For 13 caesium-doped crystals, the distance to the site's neighbours, maximum gap near the Fermi level and substitution energy were calculated with r2SCAN using VASP, and the results are collected below.

```
crystal,crystal structure,defect,mean distance to neighbours (Å),max. gap near the Fermi level (eV),substitution energy (eV)
K2SiF6,Fm-3m,"Cs-doped, cell of 36 atoms",3.01,8.5,0.229
KMgF3,cubic perovskite,"Cs-doped, cell of 35 atoms",2.90,8.3,0.803
KReO4,I4_1/a,"Cs-doped, cell of 24 atoms",2.99,4.4,0.219
BaY2O4,spinel,"Cs-doped, cell of 56 atoms",2.67,3.8,5.420
KH,rock salt,"Cs-doped, cell of 32 atoms",3.01,3.6,0.276
K3Nb3B2O12,P31m,"Cs-doped, cell of 40 atoms",3.14,3.0,0.477
Rb2SnBr6,Fm-3m,"Cs-doped, cell of 36 atoms",3.85,2.4,-0.223
Rb2TeBr6,Fm-3m,"Cs-doped, cell of 36 atoms",3.88,2.1,-0.249
BaCu2O2,I4_1/amd,"Cs-doped, cell of 30 atoms",3.09,1.8,3.009
K4ZnAsP,R3m,"Cs-doped, cell of 28 atoms",3.78,1.2,0.175
BaYAgTe3,Cmcm,"Cs-doped, cell of 36 atoms",3.78,1.1,2.388
RbScCdN2,P-4m2,"Cs-doped, cell of 30 atoms",3.23,0.6,0.015
RbZn4As3,P4/mmm,"Cs-doped, cell of 32 atoms",3.97,0.2,-0.075
```

Crystals with a larger maximum gap near the Fermi level tend to have a smaller distance to the site's neighbours. The trend does not hold for Cs-doped Rb2TeBr6 and Cs-doped RbScCdN2, among others: Cs-doped Rb2TeBr6 has the larger maximum gap near the Fermi level of the two (2.1 eV against 0.6 eV) but a larger distance to the site's neighbours (3.88 Å against 3.23 Å). Of all entries, Cs-doped K2SiF6 has the largest maximum gap near the Fermi level, at 8.5 eV, and Cs-doped RbZn4As3 the smallest maximum gap near the Fermi level, at 0.2 eV. Grouping the crystals by whether they contain potassium gives a mean maximum gap near the Fermi level of 4.8 eV for the 6 that do and 1.7 eV for the others. The defects are neutral, and their energies refer to atoms exchanged with the pure elements.